**Density of states near the Fermi level, change in volume per atom and distance to the site's neighbours of point defects in crystals that contain nickel: calculated values**

For 8 point defects in crystals that contain nickel, the density of states near the Fermi level, change in volume per atom and distance to the site's neighbours were calculated with PBEsol, using the unnamed code. The results are collected in the following table.

```
crystal       crystal structure                      defect  DOS within 0.4 eV of the Fermi level (states/eV per atom)  change in volume (%)  mean distance to neighbours (Å)
Zn2Ni2SbAs                 P4mm  Si-doped, cell of 24 atoms                                                        0.4                   1.5                           2.3985
ThInNi                    P-62m                    16.7% Pt                                                        0.6                   1.7                           2.9775
FeNi                       R-3m  Al-doped, cell of 32 atoms                                                        1.1                   0.6                           2.5093
Ni4Pt4Si5Ge3                 Pm                      25% Ga                                                        0.3                   2.0                           2.7423
Fe2Co3Ni2Pt                Pmmm                      25% Mn                                                        1.0                   0.4                           2.5697
InNi                  CsCl type                      25% Co                                                        0.6                  −0.2                           2.6829
Ni7Au                     Fm-3m  Co-doped, cell of 32 atoms                                                        1.5                  −2.0                           2.4311
Ni2SiGe                  P2_1/m  In-doped, cell of 32 atoms                                                        0.3                   2.3                           2.5188
```

The change in volume per atom and the density of states near the Fermi level largely ran against each other: a larger change in volume per atom usually came with a lower density of states near the Fermi level. This did not hold for Al-doped FeNi and InNi with 25% Co. The change in volume per atom of Al-doped FeNi was larger (0.6 % against −0.2 %), while its density of states near the Fermi level was higher (1.1 states/eV per atom against 0.6 states/eV per atom).